## Crystals that contain cadmium and their calculated formation energy, band gap and mean nearest-neighbour distance

Listed here are 13 crystals that contain cadmium together with their formation energy, band gap and mean nearest-neighbour distance, which were computed with WC using SIESTA.

```
crystal            formation energy (eV/atom)  band gap (eV)  mean nearest-neighbour distance (Å)
TlCdI3 (Cmcm)                         −0.8080          1.964                                 3.07
K4CdAs2 (R-3m)                        −0.4723          0.700                                 2.99
K4CdP2 (R-3m)                         −0.4048          0.916                                 2.90
Cd2SeS (R-3m)                         −0.5573          0.000                                 2.75
CaCd2S3 (Cmmm)                        −0.8483          0.000                                 2.60
CdNiSb4 (P2_1/c)                       0.0396          0.000                                 2.59
Cd3HgTe2S2 (P3m1)                     −0.3820          0.000                                 2.59
CdZnS2 (R3m)                          −0.7128          1.408                                 2.39
Al2CdS4 (I-4)                         −0.9991          2.883                                 2.32
MgCd3Cu2O6 (P3m1)                     −1.1941          0.000                                 2.05
MgZn2Cd3O6 (P3m1)                     −1.5409          0.000                                 2.05
Zn4CdSnO6 (R3)                        −1.4478          1.506                                 2.01
CdSiO3 (R32)                          −1.9220          1.615                                 1.90
```

There is a general tendency for the mean nearest-neighbour distance to be larger in crystals whose formation energy is higher. The tendency does not hold for every pair. CdNiSb4 has the higher formation energy (0.0396 eV/atom against −0.8080 eV/atom for TlCdI3), yet its mean nearest-neighbour distance of 2.59 Å is smaller than that of TlCdI3, at 3.07 Å. The mean nearest-neighbour distance is largest for TlCdI3, at 3.07 Å, and smallest for CdSiO3, at 1.90 Å.